Density of states near the Fermi level, volume per atom and formation energy of crystals that contain lanthanum

Here you will find 16 crystals that contain lanthanum, each with its density of states near the Fermi level, volume per atom and formation energy as calculated in the unnamed code at the r2SCAN level.

```
crystal              DOS within 0.2 eV of the Fermi level (states/eV per atom)  volume per atom (Å³)  formation energy (eV/atom)
LaGaAu (P6_3/mmc)                                                          0.7                 23.79                     -0.8519
La2TiFeO6 (Fm-3m)                                                          0.2                 12.12                     -3.1397
LaNiHgSi (Cmmm)                                                            0.6                 20.56                     -0.5455
La3InO (Pm-3m)                                                             0.6                 26.30                     -1.5978
La2TlCdAg4 (P4/mmm)                                                        0.7                 23.57                     -0.2810
BaLaNi2O6 (P4/mmm)                                                         0.3                 11.40                     -2.1043
LaPd2Ge3 (P6/mmm)                                                          0.4                 18.97                     -0.5843
LaNbAlPbO6 (F-43m)                                                         0.5                 12.09                     -2.7967
La2Al3In (Pmm2)                                                            0.5                 25.43                     -0.5389
Ba3LaBi2 (Immm)                                                            0.8                 42.75                     -0.9269
SrLaZr2O6 (I-42m)                                                          0.4                 13.96                     -3.5015
LiLaIn6 (P4/mmm)                                                           0.5                 24.98                     -0.3685
SrLaTi2O6 (I-42m)                                                          0.3                 12.04                     -3.5171
La2Al3Pb (Pmm2)                                                            0.4                 26.71                     -0.5529
Ba3LaAs2 (Immm)                                                            0.8                 35.59                     -1.0436
La2TiPtS6 (Fm-3m)                                                          0.3                 21.24                     -1.4589
```

Looking at the volume per atom, BaLaNi2O6 is at the low end of the table with 11.40 Å³ and Ba3LaBi2 at the high end with 42.75 Å³. A higher density of states near the Fermi level tends to come with a larger volume per atom in this table. LaNiHgSi and La2Al3Pb go against this: LaNiHgSi has a density of states near the Fermi level of 0.6 states/eV per atom and La2Al3Pb one of 0.4 states/eV per atom, but the volume per atom is 20.56 Å³ for LaNiHgSi and 26.71 Å³ for La2Al3Pb, so that of LaNiHgSi is smaller.